### Crystals of four elements: formation energy, density and mean nearest-neighbour distance

The table lists the formation energy, density and mean nearest-neighbour distance of 10 crystals of four elements, calculated with PBEsol in VASP 6.6.1. The mean atomic mass is fixed by the formula and does not depend on the calculations.

```
crystal,structure,formation energy (eV/atom),density (g/cm³),mean atomic mass (u),mean nearest-neighbour distance (Å)
Ta4NbCr3C4,Pm,-0.3783,11.62,85.06,2.0472
InAg9AuSn,Pm,-0.0427,11.08,116.78,2.8817
Al4NiCu2Pt,Pmmm,-0.5254,7.81,61.10,2.5448
ZnTl2GeSe4,I-42m,-0.4122,7.11,107.83,2.6058
HfTiMoSi6,P2,-0.6096,6.36,54.54,2.5482
Ti2V2SiGe3,Fmm2,-0.3921,6.33,55.45,2.6130
ZnCdSn2As4,I-4,-0.1127,5.60,89.36,2.5243
Ti8Al4CN3,P-3m1,-1.1657,4.33,34.06,2.2569
Ca2NbAlO6,P4/mmm,-3.0505,4.28,29.60,2.0323
Li2ZrNiS4,P2/m,-1.1564,3.68,36.50,2.3740
```

Values of formation energy range from −3.0505 eV/atom for Ca2NbAlO6 to −0.0427 eV/atom for InAg9AuSn. The formation energy and the mean atomic mass broadly move together: crystals with a higher formation energy generally have a higher mean atomic mass. Compare Ta4NbCr3C4 with ZnTl2GeSe4: the formation energy is −0.3783 eV/atom against −0.4122 eV/atom, so higher for Ta4NbCr3C4, while the mean atomic mass of Ta4NbCr3C4 is lower, 85.06 u against 107.83 u.